The table below lists the minimum direct gap, effective electron mass and effective hole mass of 9 crystals that contain bromine, as calculated with PBEsol in ABINIT.

| crystal | minimum direct gap (eV) | electron mass (mₑ) | hole mass (mₑ) |
|---|---|---|---|
| CaBrCl (P2/m) | 4.712 | 0.64 | 2.046 |
| Cs2LiBiBr6 (Fm-3m) | 3.231 | 0.48 | 1.455 |
| RbBr (rock salt) | 4.194 | 0.37 | 1.352 |
| Cs2Pb2Br3Cl3 (P-4m2) | 1.611 | 0.22 | 0.154 |
| CsPbBrCl2 (P4/mmm) | 1.508 | 0.20 | 0.161 |
| CsPbBr3 (cubic perovskite) | 1.436 | 0.19 | 0.136 |
| AgBr (rock salt) | 2.572 | 0.18 | 0.495 |
| CsGeBr3 (cubic perovskite) | 0.378 | 0.08 | 0.038 |
| CsGeBrCl2 (P4/mmm) | 0.305 | 0.07 | 0.047 |

The table showed a tendency for the minimum direct gap to be larger in crystals where the effective hole mass was larger. This tendency did not hold for Cs2LiBiBr6 and RbBr. Although Cs2LiBiBr6 had the larger effective hole mass (1.455 mₑ against 1.352 mₑ), its minimum direct gap of 3.231 eV was smaller than the 4.194 eV of RbBr.

Averaged over the 6 crystals that contain caesium, the minimum direct gap was 1.411 eV, and over the remaining ones 3.826 eV. The largest minimum direct gap in the table was that of CaBrCl (4.712 eV), and the smallest was that of CsGeBrCl2 (0.305 eV). These calculations did not show whether all of the crystals could actually be made, and some of them existed only on paper.